In this exercise we work with 6 crystals of space group Pn-3m that contain oxygen, whose lattice parameter a and density were computed at the PET-MAD-S 1.6 level in UPET. Mean atomic masses need no calculation of this kind, since they follow from the formula.

| crystal | a (Å) | density (g/cm³) | mean atomic mass (u) |
|---|---|---|---|
| Hg2O | 5.129 | 10.27 | 139 |
| Au2O | 4.731 | 12.86 | 137 |
| In2O | 4.985 | 6.58 | 82 |
| Ag2O | 4.764 | 7.12 | 77 |
| Cu2O | 4.242 | 6.23 | 48 |
| Li2O | 4.133 | 1.41 | 10 |

Of all entries, Hg2O shows the largest lattice parameter a (5.129 Å), while Li2O shows the smallest (4.133 Å). As a rule, though not without exceptions, a larger lattice parameter a goes together with a higher mean atomic mass in this table. Compare In2O with Au2O. With 4.985 Å against 4.731 Å, In2O has the larger lattice parameter a, and still its mean atomic mass is lower: 82 u against 137 u. Both Au2O and Ag2O have close values of lattice parameter a (4.731 Å and 4.764 Å), yet Au2O has a mean atomic mass of 137 u and Ag2O one of 77 u. The series Cu2O 4.242 Å, Ag2O 4.764 Å, Au2O 4.731 Å differs in one element only, taken from successive rows of one group. Its lattice parameter a follows no single direction.